**Calculated maximum atomic spin moment and maximum gap near the Fermi level for point defects in crystals that contain molybdenum**

The table lists maximum atomic spin moment and maximum gap near the Fermi level for 9 point defects in crystals that contain molybdenum, calculated with HSE06 in VASP. Atomic positions and cell parameters were taken from a preceding PBEsol relaxation.

| crystal | crystal structure | defect | max. spin moment of an atom (μB) | max. gap near the Fermi level (eV) |
|---|---|---|---|---|
| W2MoSe3S3 | – | 11.1% P, sheet | 0.10 | 1.7 |
| MoTeS | – | 14.3% P, sheet | 0.19 | 0.8 |
| MoSeS | – | 25% As, sheet | 0.26 | 1.5 |
| Mo4Se7S | – | Mo vacancy (next to 6 Se), sheet, cell of 35 atoms | 0.26 | 0.8 |
| WMoO6 | P4mm | N-doped, cell of 32 atoms | 0.53 | 0.7 |
| W3MoO12 | P4 | 8.33% N | 0.55 | 0.6 |
| MoO3 | P2_1/c | Rh-doped, cell of 32 atoms | 1.09 | 1.3 |
| AlCuMo2O8 | P2 | O vacancy (site 2 of 4), cell of 23 atoms | 1.45 | 0.5 |
| Mo2TeSeS2 | – | 25% Fe, sheet | 3.04 | 0.2 |

Crystals with a larger maximum gap near the Fermi level mostly have a smaller maximum atomic spin moment. The tendency does not hold for Rh-doped MoO3 compared with N-doped WMoO6. Although the maximum gap near the Fermi level of Rh-doped MoO3 is larger (1.3 eV against 0.7 eV), its maximum atomic spin moment, 1.09 μB, is larger than the 0.53 μB of N-doped WMoO6.